A table of density of states near the Fermi level, work function, surface energy and mean nearest-neighbour distance for films that contain oxygen

This table lists the density of states near the Fermi level, work function, surface energy and mean nearest-neighbour distance of 8 films that contain oxygen. All values were calculated with WC in SIESTA 5.4.2.

```
crystal	crystal structure	film	DOS within 0.2 eV of the Fermi level (states/eV per atom)	work function (eV)	surface energy (J/m²)	mean nearest-neighbour distance (Å)
WO2(100)	rutile	5.0 Å	0.52	6.065	2.09	1.9425
Ti2O3(0001)	R-3c	6.9 Å	1.19	2.641	1.95	1.9144
CrO2(001)	P4_2/mnm	7.2 Å	0.14	5.810	1.91	1.7775
MoO2(001)	P4_2/mnm	6.7 Å	0.24	3.838	1.73	1.9218
VO2(001)	P4_2/mnm	4.1 Å	0.65	4.472	1.70	1.8146
HfWO4(010)	Pmmm	3.4 Å	0.51	4.523	1.38	1.9951
CuO(101)	P4_2/mmc	5.1 Å	0.65	5.858	0.84	1.8494
TiWO4(100)	Pmma	3.9 Å	0.20	4.409	0.78	1.8570
```

In this table, knowing the density of states near the Fermi level of a crystal tells you little about its surface energy. The two are not clearly linked. The density of states near the Fermi level of WO2(100) is 0.52 states/eV per atom. That of HfWO4(010) is 0.51 states/eV per atom, almost the same. The surface energy values are 2.09 J/m² and 1.38 J/m². These differ clearly. In this set, Ti2O3(0001) has the highest density of states near the Fermi level: 1.19 states/eV per atom. CrO2(001) lies at the other end, with 0.14 states/eV per atom.